## Comparing point defects in crystals that contain oxygen by maximum gap near the Fermi level and maximum atomic spin moment

Below are 13 point defects in crystals that contain oxygen with their maximum gap near the Fermi level and maximum atomic spin moment, as calculated in VASP with LAK. Before these calculations, all structures were relaxed with r2SCAN.

```
crystal     crystal structure                             defect  max. gap near the Fermi level (eV)  max. spin moment of an atom (μB)
TiVO3                     R3c         Mn-doped, cell of 40 atoms                                 0.5                              4.39
BiFeO3                    R3c       Bi vacancy, cell of 29 atoms                                 0.5                              4.01
ZrHfTiGeO8                I-4  Cu interstitial, cell of 25 atoms                                 1.3                              0.81
Ta3NbO10                   Cm                              10% N                                 1.7                              0.56
Mg2ZnO3                 P-3m1         Ag-doped, cell of 24 atoms                                 2.0                              0.47
AgReO4                 I4_1/a          W-doped, cell of 24 atoms                                 2.2                              0.16
Hf2GeSnO6                   –  Nb-doped, sheet, cell of 30 atoms                                 2.2                              0.77
Zr3TiO8                 I-42m         Bi-doped, cell of 24 atoms                                 2.4                              0.14
GeO2                 P4_2/mnm          B-doped, cell of 24 atoms                                 2.8                              0.23
AlGa2InO6                  R3         Cd-doped, cell of 40 atoms                                 3.0                              0.13
CaSnO3                    R-3         Ga-doped, cell of 40 atoms                                 4.0                              0.11
ZrGeO4                 I4_1/a         In-doped, cell of 24 atoms                                 4.6                              0.12
SiO2                    I-42d          F-doped, cell of 24 atoms                                 4.7                              0.16
```

On the whole, the maximum gap near the Fermi level and the maximum atomic spin moment move in opposite directions: a larger maximum gap near the Fermi level tends to come with a smaller maximum atomic spin moment. F-doped SiO2 and Cd-doped AlGa2InO6 do not follow this. The maximum gap near the Fermi level of F-doped SiO2 is larger (4.7 eV versus 3.0 eV), but its maximum atomic spin moment of 0.16 μB is larger than the 0.13 μB of Cd-doped AlGa2InO6. The largest maximum atomic spin moment in the table belongs to Mn-doped TiVO3 (4.39 μB), the smallest maximum atomic spin moment to Ga-doped CaSnO3 (0.11 μB).